### Table of gap between filled and empty levels and maximum shift of a host atom: point defects in crystals that contain silicon

We calculated the gap between filled and empty levels and maximum shift of a host atom of 12 point defects in crystals that contain silicon with PBEsol in the unnamed plane-wave code and give the results in the table.

```
crystal         crystal structure                                               defect  gap between filled and empty levels (eV)  max. shift of a host atom (Å)
Si2Ge                        P3m1           Ge vacancy (site 1 of 4), cell of 47 atoms                                       0.0                            0.6
SiGe7                      Pmn2_1           Ge vacancy (site 2 of 7), cell of 31 atoms                                       0.0                            0.5
Zn4SiSnO8                     I-4                    Cu interstitial, cell of 29 atoms                                       0.0                            1.4
Si15Ge                         Cm          Si vacancy (site 3 of 15), cell of 47 atoms                                       0.0                            0.3
Cd2SiGeO6                      R3                     H interstitial, cell of 41 atoms                                       0.0                            0.7
MgCdSiSnO6                     R3                  Cd-on-Sn antisite, cell of 70 atoms                                       0.3                            0.1
Ge2SiN4                        Pm            N vacancy (site 2 of 8), cell of 41 atoms                                       0.4                            0.2
SiO2                         Ima2                         Si vacancy, cell of 47 atoms                                       0.5                            0.9
Sr3TaAl3Si2O14               P321  O vacancy (next to 1 Al and 1 Ta), cell of 45 atoms                                       2.0                            0.2
Si2GeSnO8                      C2            O vacancy (site 3 of 4), cell of 23 atoms                                       3.7                            0.5
LuScSi2O7                      C2            O vacancy (site 3 of 4), cell of 32 atoms                                       3.8                            0.3
Hf2SiGeO8                   I-4m2                     O interstitial, cell of 49 atoms                                       4.1                            0.7
```

Of the crystals in the table, the Cu interstitial in Zn4SiSnO8 has the largest maximum shift of a host atom, 1.4 Å, and the Cd-on-Sn antisite in MgCdSiSnO6 the smallest, 0.1 Å. In this table the gap between filled and empty levels and the maximum shift of a host atom show no clear relation.